**Minimum optical phonon frequency, mean nearest-neighbour distance and maximum zone-centre phonon frequency without LO shift of crystals that contain rhenium**

The table below lists the minimum optical phonon frequency, mean nearest-neighbour distance and maximum zone-centre phonon frequency without LO shift of 12 crystals that contain rhenium, all calculated with SevenNet-l3i5 in SevenNet 0.13.0.

| crystal | structure | min. optical phonon at Γ (cm⁻¹) | mean nearest-neighbour distance (Å) | max. phonon at Γ, no LO shift (cm⁻¹) |
|---|---|---|---|---|
| ReMoP2 | P-3m1 | 100 | 2.427 | 432.2 |
| Co2ReGe | Heusler | 91 | 2.537 | 208.4 |
| Zr2Nb2ReW | C2/m | 81 | 2.882 | 263.1 |
| CoReP | Pnma | 68 | 2.234 | 431.0 |
| Y2AlRe2Sb | Amm2 | 63 | 2.757 | 364.0 |
| ZnAlRe2 | P4/mmm | 54 | 2.671 | 411.9 |
| Co2ReWO8 | P2 | 36 | 1.909 | 768.5 |
| AuReO4 | I4_1/a | -33 | 1.879 | 898.1 |
| Re7Mo3 | P3m1 | -33 | 2.764 | 210.9 |
| ReMoC2S2 | P2/m | -174 | 2.169 | 859.0 |
| NbReB4 | P-6m2 | -186 | 1.950 | 956.3 |
| ReMoTeO9 | Amm2 | -235 | 1.846 | 936.9 |

Looking at the minimum optical phonon frequency, the two ends are ReMoP2 (100 cm⁻¹) and ReMoTeO9 (-235 cm⁻¹). Crystals with a higher maximum zone-centre phonon frequency without LO shift mostly have a lower minimum optical phonon frequency. One case that goes against this is ReMoP2 compared with Re7Mo3. With a maximum zone-centre phonon frequency without LO shift of 432.2 cm⁻¹ against 210.9 cm⁻¹, ReMoP2 has the higher maximum zone-centre phonon frequency without LO shift, but its minimum optical phonon frequency of 100 cm⁻¹ is higher than the -33 cm⁻¹ of Re7Mo3. In the phonon table, a negative frequency stands for an imaginary one, which means the structure is not stable in this form. Keep in mind that these calculations cannot show whether every one of these crystals can be made. Some are only known on paper.